Films with (010) faces: mean nearest-neighbour distance and surface energy

The table below lists 19 films with (010) faces. For each crystal it gives the mean nearest-neighbour distance and surface energy. All values were calculated with CHGNet 0.3.0 in the chgnet package.

```
crystal       crystal structure    film  mean nearest-neighbour distance (Å)  surface energy (J/m²)
Al2Se3(010)                  Cc   6.7 Å                                 2.42                   0.02
Ge2TeSe(010)                 Cm  10.1 Å                                 2.68                   0.15
GaIn3P4(010)                 Cm   4.1 Å                                 2.40                   0.21
Ga(010)                    Cmce   7.7 Å                                 2.63                   0.22
Ga2S3(010)                   Cc  12.8 Å                                 2.26                   0.23
TaVO5(010)               P2_1/m   5.6 Å                                 1.79                   0.37
MgCoF4(010)                Cmmm   9.9 Å                                 1.99                   0.44
V2O5(010)                  Pmmn   5.8 Å                                 1.73                   0.47
Ta2O5(010)                 Cmmm  19.5 Å                                 1.95                   0.49
HfWO4(010)                 Cmmm  10.5 Å                                 2.03                   0.66
PtSi(010)                  Pnma   7.2 Å                                 2.40                   0.72
InAlN2(010)              Pmc2_1  17.4 Å                                 1.96                   0.82
Zr2CoP(010)              P2_1/m   7.3 Å                                 2.42                   1.25
Nb2AsP(010)                Imm2   3.4 Å                                 2.45                   1.40
FeNiB2(010)                Amm2   7.3 Å                                 1.95                   1.56
AlCo(010)                  C2/m   3.9 Å                                 2.40                   1.71
WMo(010)                   Imma   8.9 Å                                 2.68                   2.03
WMo2(010)                  Fmmm   8.9 Å                                 2.68                   2.04
NbW2Mo(010)                Cmm2   6.7 Å                                 2.73                   2.11
```

Let us start with the mean nearest-neighbour distance. NbW2Mo(010) has the largest mean nearest-neighbour distance in the table, at 2.73 Å. V2O5(010) has the smallest, at 1.73 Å. The mean nearest-neighbour distance and the surface energy do not follow each other in any clear way. Knowing one does not tell you the other in this table. The mean nearest-neighbour distance hardly differs between Al2Se3(010) (2.42 Å) and Nb2AsP(010) (2.45 Å). The surface energy differs clearly: 0.02 J/m² for Al2Se3(010), 1.40 J/m² for Nb2AsP(010).